# Crystals that contain antimony: calculated mean nearest-neighbour distance, formation energy and density

For 9 crystals that contain antimony, the mean nearest-neighbour distance, formation energy and density were calculated with r2SCAN in VASP 6.6.1. The values are collected in the following table. The mean atomic mass requires no calculation, since it is determined by the formula alone.

```
crystal             mean nearest-neighbour distance (Å)  formation energy (eV/atom)  mean atomic mass (u)  density (g/cm³)
K3SbCl6 (Fm-3m)                                   2.920                      -1.676                  45.2             2.19
La2BeSb2Se (P-6m2)                                2.729                      -0.879                 101.6             4.64
Al4SbAs2P (Cmmm)                                  2.595                      -0.192                  51.3             4.51
AgSbS2 (Pnma)                                     2.483                      -0.254                  73.4             5.12
Al3InSbAsP2 (Pm)                                  2.438                      -0.462                  56.8             3.86
BaSbO3 (C2/m)                                     2.196                      -2.272                  61.4             6.70
B2SbAs (P3m1)                                     2.127                       0.193                  54.6             5.69
B3SbAsP (Cm)                                      2.029                      -0.028                  43.3             5.04
Li2SbAsO6 (R3)                                    1.896                      -1.827                  30.7             4.92
```

No clear trend connects the mean nearest-neighbour distance with the formation energy among these crystals. Among these crystals, B2SbAs has the highest formation energy, at 0.193 eV/atom, and BaSbO3 the lowest, at -2.272 eV/atom. Splitting the table by whether the crystals contain phosphorus gives a mean formation energy of -0.227 eV/atom for those 3 and -1.119 eV/atom for the rest.